# Table of density and formation energy: crystals of space group Cmmm

We calculated the density and formation energy of 8 crystals of space group Cmmm with r2SCAN in VASP and give the results in the table. The mean atomic mass needs no calculation of the crystal. It is fixed by the chemical formula.

| crystal | density (g/cm³) | mean atomic mass (u) | formation energy (eV/atom) |
|---|---|---|---|
| SrLiNb2O6 | 5.03 | 38 | −2.95 |
| La4NiO8 | 6.89 | 57 | −3.11 |
| Ta2CuAgS6 | 6.08 | 73 | −0.51 |
| ZrSn2Pb3O9 | 8.72 | 73 | −1.97 |
| Al3Rh5 | 9.13 | 74 | −0.80 |
| CsRbPt3S4 | 6.49 | 104 | −0.88 |
| ZrHf2N | 10.91 | 116 | −1.09 |
| PtIr | 21.27 | 194 | 0.22 |

As a tendency, the crystals with the higher densities are also those with the higher mean atomic masses, with some exceptions. ZrSn2Pb3O9 and CsRbPt3S4 go the other way. Although the density of ZrSn2Pb3O9 is higher (8.72 g/cm³ versus 6.49 g/cm³), its mean atomic mass of 73 u is lower than the 104 u found for CsRbPt3S4. Volume per atom: 26.502 Å³ for CsRbPt3S4, 13.892 Å³ for ZrSn2Pb3O9. This explains why CsRbPt3S4 is the less dense of the two although its atoms are heavier. Density is mass over volume, and here the volume wins. The density is highest for PtIr (21.27 g/cm³) and lowest for SrLiNb2O6 (5.03 g/cm³).